The table below lists the work function and surface energy of 8 films that contain copper, all calculated with PBEsol in SIESTA.

| crystal | crystal structure | film | work function (eV) | surface energy (J/m²) |
|---|---|---|---|---|
| CuSe(10-10) | NiAs type | 6.7 Å | 5.517 | 0.661 |
| CuAsS(001) | Pnma | 8.1 Å | 4.776 | 1.167 |
| LaCoCuGe2(100) | I-4m2 | 8.3 Å | 3.497 | 1.519 |
| Al2Cu3(001) | C2/m | 15.5 Å | 4.352 | 1.856 |
| Zr2CuPt(110) | P4/mmm | 4.7 Å | 3.187 | 1.986 |
| Cu5Pt(10-10) | P-3m1 | 6.8 Å | 4.815 | 2.194 |
| CoNiCu2(110) | Pmmm | 4.1 Å | 4.938 | 2.322 |
| Ti2CuRu(110) | P4/mmm | 6.5 Å | 4.011 | 2.355 |

Within this table, the work function and the surface energy show no clear relation to each other. Although the work function of CuAsS(001) (4.776 eV) is close to that of Cu5Pt(10-10) (4.815 eV), the surface energy is quite different: 1.167 J/m² for CuAsS(001) against 2.194 J/m² for Cu5Pt(10-10).